A table of Young's modulus, formation energy, bulk modulus and longitudinal speed of sound for crystals that contain nitrogen

This table gathers Young's modulus, formation energy, bulk modulus and longitudinal speed of sound for 14 crystals that contain nitrogen. All of them came from PBEsol calculations run in VASP 6.6.1.

```
crystal        structure  Young's modulus (GPa)  formation energy (eV/atom)  bulk modulus (GPa)  longitudinal speed of sound (km/s)
NaPN2              I-42d                  212.0                       -0.78                 134                                8.88
NbMoN2              Imm2                  541.7                       -0.98                 358                                8.59
ZrNb2MoN4          P-3m1                  481.8                       -1.12                 315                                8.32
YSc2InN4            P2/m                  308.0                       -1.43                 190                                7.79
Zr3HfN4             Cmmm                  405.1                       -1.98                 274                                7.37
AlGa2PN2           I-4m2                  196.9                       -0.64                 143                                7.30
YAl2Ga2InN6           P1                  200.3                       -0.97                 169                                7.14
ZnGeN2               R3m                  201.4                       -0.15                 163                                6.71
NiN          zinc blende                   85.8                        0.31                 238                                6.68
Hf2Nb2PC2N        I4/mmm                  370.2                       -0.86                 244                                6.65
MgSnN2              P3m1                  147.8                       -0.36                 123                                6.27
Al6As5N             P31m                  110.3                       -0.52                  85                                6.12
SrCa2N2            P-3m1                   79.9                       -0.77                  69                                5.54
In2PN              P-4m2                   94.3                        0.03                  91                                4.93
```

Where the formation energy was higher, the Young's modulus was usually lower. The tendency did not hold for ZnGeN2 and SrCa2N2. Although ZnGeN2 had the higher formation energy, -0.15 eV/atom against -0.77 eV/atom, its Young's modulus was higher (201.4 GPa against 79.9 GPa). A similar departure appeared when NaPN2 was set beside YAl2Ga2InN6. Although the formation energy of NaPN2 was higher, at -0.78 eV/atom to -0.97 eV/atom, its Young's modulus was higher, at 212.0 GPa against 200.3 GPa. Similar formation energies did not mean similar Young's moduli: NbMoN2 and YAl2Ga2InN6 had -0.98 eV/atom and -0.97 eV/atom, but 541.7 GPa and 200.3 GPa. Among these crystals, NiN had the highest formation energy, at 0.31 eV/atom, and Zr3HfN4 the lowest, at -1.98 eV/atom.